Summary of bulk modulus, formation energy, Young's modulus and density across crystals of space group Pmmm that contain aluminium

Calculated bulk modulus, formation energy, Young's modulus and density for 10 crystals of space group Pmmm that contain aluminium are tabulated here. Method: PET-OMat-S, program: UPET.

```
crystal	bulk modulus (GPa)	formation energy (eV/atom)	Young's modulus (GPa)	density (g/cm³)
HfAlB4	199	-0.446	335.4	7.4
TaAlCoRu	207	-0.473	223.0	10.8
Mn2AlGa	125	-0.228	196.4	6.5
Nb3Al5	132	-0.336	174.7	5.2
Ti4Al7Pt	117	-0.533	166.8	5.0
Al8Ni6CuPt	155	-0.641	166.0	6.9
AlNiAgPt	160	-0.384	164.3	11.3
Ti2AlCu	114	-0.235	138.9	5.1
Ti4TaNb2Al9	120	-0.341	135.1	5.1
Li2Al3Ga	45	0.108	55.1	2.6
```

The density ranges from 2.6 g/cm³ for Li2Al3Ga to 11.3 g/cm³ for AlNiAgPt. As a rule, though not without exceptions, a crystal with a higher bulk modulus also has a higher density. Not every pair follows this. For HfAlB4 the bulk modulus is 199 GPa, for AlNiAgPt it is 160 GPa, yet the density of HfAlB4, at 7.4 g/cm³, is lower than the 11.3 g/cm³ of AlNiAgPt.